Calculated mean nearest-neighbour distance and band gap of films that contain bromine

For 11 films that contain bromine, I calculated the mean nearest-neighbour distance and band gap with PBE in GPAW. The results are in the table below.

```
crystal,crystal structure,film,mean nearest-neighbour distance (Å),band gap (eV)
Si3Br(111),–,"10 Å, H-capped, Br at the surface",2.308,0.91
Ti2PBr(11-20),P-6m2,6.7 Å,2.468,0.00
Ge2Sn2Br(0001),–,"14 Å, H-capped, Br at the surface",2.548,0.00
LiAg3Br4(010),C2/m,10.2 Å,2.655,1.31
Na3BrCl2(11-20),P-6m2,8.0 Å,2.728,4.24
CsGeBr3(11-20),R3m,12.0 Å,2.796,2.24
CsLiBr2(100),P4/nmm,7.8 Å,2.821,4.07
RbMnBr3(10-10),P6_3/mmc,19.8 Å,2.892,1.19
NaBr(110),rock salt,6.4 Å,2.953,3.39
CsPbBr3(010),Pnma,4.7 Å,2.964,3.73
BaBrCl(100),P4/nmm,12.3 Å,3.113,4.76
```

At 3.113 Å, the mean nearest-neighbour distance of BaBrCl(100) is the largest in the table. That of Si3Br(111), at 2.308 Å, is the smallest. Crystals with a larger mean nearest-neighbour distance tend, on the whole, to have a larger band gap as well. This does not hold for RbMnBr3(10-10) and Na3BrCl2(11-20). The mean nearest-neighbour distance of RbMnBr3(10-10) is larger, at 2.892 Å against 2.728 Å, but its band gap is smaller, at 1.19 eV against 4.24 eV. Comparing NaBr(110) with CsLiBr2(100) gives a further counterexample: the mean nearest-neighbour distance is 2.953 Å for NaBr(110) and 2.821 Å for CsLiBr2(100), whereas the band gap is 3.39 eV for NaBr(110) and 4.07 eV for CsLiBr2(100), so the band gap of NaBr(110) is smaller despite its larger mean nearest-neighbour distance.